We calculated the electron affinity, band gap and ionisation energy of 6 films that contain zinc with r2SCAN+D4, using VASP. The table shows the results. All structures used here had first been relaxed with PBEsol.

\begin{tabular}{lrrrrr}
\hline
crystal & crystal structure & film & electron affinity (eV) & band gap (eV) & ionisation energy (eV) \\
\hline
Mg2ZnO3(10-10) & P-3m1 & 10.4 Å & 3.67 & 0.4 & 4.02 \\
SrZn2Sb2(10-11) & P-3m1 & 13.8 Å & 3.83 & 0.5 & 4.35 \\
BaZn2As2(101) & – & 8 Å, As at the surface & 3.68 & 1.0 & 4.66 \\
Zn3Hg2SeS4(010) & Imm2 & 7.9 Å & 4.21 & 1.3 & 5.53 \\
MgZnTe2(11-20) & R3m & 8.8 Å & 3.13 & 2.7 & 5.80 \\
MgZn2S3(100) & I-4m2 & 5.8 Å & 3.25 & 3.0 & 6.21 \\
\hline
\end{tabular}

Without exception, the crystals stand in the same order whether ranked by band gap or by ionisation energy. The ionisation energy of MgZn2S3(100), 6.21 eV, is the highest value in the table, and that of Mg2ZnO3(10-10), 4.02 eV, is the lowest.